Listed below are 8 crystals that contain strontium together with their minimum direct gaps. These values were obtained from HSE06@PBE calculations in GPAW 26.7.0. The geometries were taken from an earlier relaxation with PBE. It should be kept in mind that the mean atomic mass follows from the composition and was not calculated.

| crystal | structure | mean atomic mass (u) | minimum direct gap (eV) |
|---|---|---|---|
| SrLaNbZnO6 | F-43m | 48.08 | 5.6 |
| Sr3MgNb2O9 | P-3m1 | 41.13 | 4.9 |
| SrSb2O6 | P-31m | 47.46 | 4.7 |
| Sr2TaBiO6 | I4/m | 66.12 | 3.9 |
| Sr4PdO6 | R-3c | 50.26 | 3.2 |
| Sr2BrN | R-3m | 67.29 | 3.0 |
| Sr2NF | R-3m | 52.06 | 2.6 |
| SrAl2SnO6 | R32 | 35.63 | 2.1 |

The minimum direct gap ranges from 2.1 eV for SrAl2SnO6 to 5.6 eV for SrLaNbZnO6. Comparing mean atomic mass with minimum direct gap across the table does not reveal a consistent trend.

Calculations of this kind do not establish whether all of these crystals can be made, and some of them exist only on paper.